The defect formation energy and density of states near the Fermi level of nitrogen vacancies

For 9 nitrogen vacancies we list here the defect formation energy and density of states near the Fermi level, which were obtained from calculations with PBEsol, carried out in CP2K 2026.2.

| crystal | crystal structure | defect | defect formation energy (eV) | DOS within 0.4 eV of the Fermi level (states/eV per atom) |
|---|---|---|---|---|
| Zr2HfTiN4 | I4/mmm | N vacancy (next to 2 Hf, 2 Ti and 2 Zr), cell of 31 atoms | 3.4 | 0.374 |
| HfN | NiAs type | N vacancy, cell of 35 atoms | 4.0 | 0.256 |
| ScCu2N2Cl | P-6m2 | N vacancy, cell of 23 atoms | -0.5 | 0.536 |
| Ta3CN2 | R32 | N vacancy, cell of 23 atoms | 4.4 | 0.404 |
| NbN | NiAs type | N vacancy, cell of 35 atoms | 3.1 | 0.292 |
| HfNbCN | P-6m2 | N vacancy, cell of 31 atoms | 3.3 | 0.257 |
| TiNbCN | I-4m2 | N vacancy (next to 2 Nb and 4 Ti), cell of 31 atoms | 2.5 | 0.352 |
| TaNb2N3 | P-6m2 | N vacancy (next to 6 Nb), +1.5% biaxial strain in the (0001) plane, cell of 23 atoms | 5.0 | 0.343 |
| Nb2CN | R-3m | N vacancy, cell of 27 atoms | 1.6 | 0.332 |

In this table the defect formation energy does not follow the density of states near the Fermi level in any evident manner. The highest defect formation energy in the table belongs to the N vacancy in TaNb2N3 and the lowest to the N vacancy in ScCu2N2Cl, the two values being 5.0 eV and -0.5 eV. The defect energies assume neutral defects and atoms exchanged with the pure elements.